## Drude plasma energy and basal-plane product of resistivity and mean free path of crystals of space group I4/mmm that contain germanium from calculation

We calculate the Drude plasma energy and basal-plane product of resistivity and mean free path of 8 crystals of space group I4/mmm that contain germanium with PBEsol, using VASP, and collect the results in the table below. You do not need a calculation for the mean atomic mass, since the formula already gives it.

```
crystal	mean atomic mass (u)	Drude plasma energy (eV)	basal-plane product of resistivity and mean free path (×10⁻¹⁶ Ω m²)
SrAg2Ge2	89.7	5.49	17.7
YRh2Ge2	88.0	4.10	20.8
Ru2Ge3	84.0	4.43	10.3
CaPd2Ge2	79.6	5.37	10.7
NbGe3	77.7	6.34	8.0
YCo2Ge2	70.4	3.85	17.1
SrCo2Ge2	70.1	3.50	20.9
CaCu2Ge2	62.5	6.01	14.7
```

Of all entries, NbGe3 shows the highest Drude plasma energy (6.34 eV) and SrCo2Ge2 the lowest (3.50 eV). Sort the table by Drude plasma energy, and the basal-plane product of resistivity and mean free path mostly decreases along it. The tendency breaks for SrAg2Ge2 and Ru2Ge3. With 5.49 eV against 4.43 eV, the Drude plasma energy of SrAg2Ge2 is higher, yet its basal-plane product of resistivity and mean free path (17.7 ×10⁻¹⁶ Ω m²) is larger than that of Ru2Ge3 (10.3 ×10⁻¹⁶ Ω m²).